### Work function and density of states near the Fermi level of films with (110) faces that contain tin

The values in the following table, the work function and density of states near the Fermi level of 10 films with (110) faces that contain tin, were obtained from PBE calculations in CP2K 2026.2. All structures had been relaxed with PBEsol before the properties were calculated with a different method.

| crystal | crystal structure | film | work function (eV) | DOS within 0.2 eV of the Fermi level (states/eV per atom) |
|---|---|---|---|---|
| LiAg2Sn(110) | Heusler | 9.3 Å | 4.082 | 0.283 |
| IrSnO4(110) | I4_1md | 6.9 Å | 6.329 | 0.388 |
| CuSn4(110) | Ccce | 5.6 Å | 4.350 | 0.411 |
| Al6Co5Cu5Sn4(110) | – | 10 Å, Sn at the surface | 4.169 | 0.554 |
| MnNi2Sn(110) | Heusler | 6.3 Å | 4.275 | 0.571 |
| SnSb(110) | rock salt | 8.6 Å | 4.680 | 0.586 |
| MgNi2Sn(110) | Heusler | 6.5 Å | 4.343 | 0.603 |
| Ni2AuSn(110) | Heusler | 8.6 Å | 4.827 | 0.636 |
| Sn(110) | I4_1/amd | 6.2 Å | 4.174 | 0.938 |
| Ti3Sn(110) | Fm-3m | 4.6 Å | 4.083 | 1.269 |

Knowing the work function of one of these crystals tells us little about its density of states near the Fermi level. At 1.269 states/eV per atom, the density of states near the Fermi level of Ti3Sn(110) is the highest in the table. At the other end stands LiAg2Sn(110), whose density of states near the Fermi level of 0.283 states/eV per atom is the lowest.